# Calculated mean nearest-neighbour distance and elastic constant C12 of crystals of the Cu3Au type

For 15 crystals of the Cu3Au type, the table reports the mean nearest-neighbour distance and elastic constant C12. All entries come from r2SCAN calculations that we run in the unnamed plane-wave code.

```
crystal  mean nearest-neighbour distance (Å)  C12 (GPa)
La3In                                   3.59         29
ThPb3                                   3.46         57
LaIn3                                   3.37         36
LiIn3                                   3.19         28
InCd3                                   3.18         35
LiCd3                                   3.05         40
Cd3Pd                                   2.97         87
Ag3Au                                   2.90        104
Li3Cu                                   2.78         23
GaPt3                                   2.76        194
NbZn3                                   2.76         97
NiMo3                                   2.72        234
Rh3Mo                                   2.71        211
Cu3Au                                   2.64        141
CoCu3                                   2.54        137
```

- The largest mean nearest-neighbour distance belongs to La3In (3.59 Å) and the smallest mean nearest-neighbour distance to CoCu3 (2.54 Å).
- The elastic constant C12 and the mean nearest-neighbour distance run in opposite directions: where the elastic constant C12 is higher, the mean nearest-neighbour distance is usually smaller.
- The trend does not hold for ThPb3 and Li3Cu. Although the elastic constant C12 of ThPb3 is higher (57 GPa against 23 GPa), its mean nearest-neighbour distance is larger (3.46 Å against 2.78 Å).
- Another exception involves CoCu3 and NiMo3. Here NiMo3 shows the higher elastic constant C12, 234 GPa against 137 GPa, and nevertheless a larger mean nearest-neighbour distance, 2.72 Å against 2.54 Å for CoCu3.